**Gap between filled and empty levels, defect formation energy, maximum shift of a host atom and outward shift of the neighbours across point defects in crystals that contain cadmium, as calculated**

For 7 point defects in crystals that contain cadmium, the gap between filled and empty levels, defect formation energy, maximum shift of a host atom and outward shift of the neighbours were calculated with PBEsol in VASP, and the table gathers the results.

```
crystal	crystal structure	defect	gap between filled and empty levels (eV)	defect formation energy (eV)	max. shift of a host atom (Å)	mean outward shift of neighbours (Å)
Al2CdS4	I-4	Al vacancy (site 1 of 2), cell of 34 atoms	0.0	5.647	0.793	-0.5
MgZn2Cd2S5	R3m	Zn-on-Cd antisite (site 2 of 2), cell of 30 atoms	1.5	-0.454	0.164	-0.2
CaCdO2	P4/mmm	Cd-on-Ca antisite, cell of 32 atoms	0.3	3.987	0.023	0.0
MgZnCd2O4	R3m	Mg-on-Cd antisite (site 2 of 2), cell of 32 atoms	0.4	-3.418	0.225	-0.2
Zn2CdO3	Cm	Cd-on-Zn antisite (site 2 of 4), cell of 36 atoms	0.1	1.045	0.210	0.2
ZnCdHgSe3	Imm2	Cd vacancy, cell of 29 atoms	0.0	2.856	0.348	-0.3
Cd3HgTe4	Pm	Hg-on-Cd antisite (site 2 of 3), cell of 32 atoms	0.1	0.493	0.009	0.0
```

In most rows, outward shift of the neighbours and maximum shift of a host atom pull in opposite directions: a larger outward shift of the neighbours usually comes with a smaller maximum shift of a host atom. The Cd-on-Zn antisite in Zn2CdO3 and the Cd-on-Ca antisite in CaCdO2 do not fit the pattern. The outward shift of the neighbours of the Cd-on-Zn antisite in Zn2CdO3, 0.2 Å, is larger than that of the Cd-on-Ca antisite in CaCdO2, 0.0 Å, but its maximum shift of a host atom is larger: 0.210 Å versus 0.023 Å. The Hg-on-Cd antisite in Cd3HgTe4 has the smallest maximum shift of a host atom in the set, 0.009 Å, while that of the Al vacancy in Al2CdS4 is the largest, at 0.793 Å. The defect energies are for neutral defects, with atoms exchanged with the pure elements.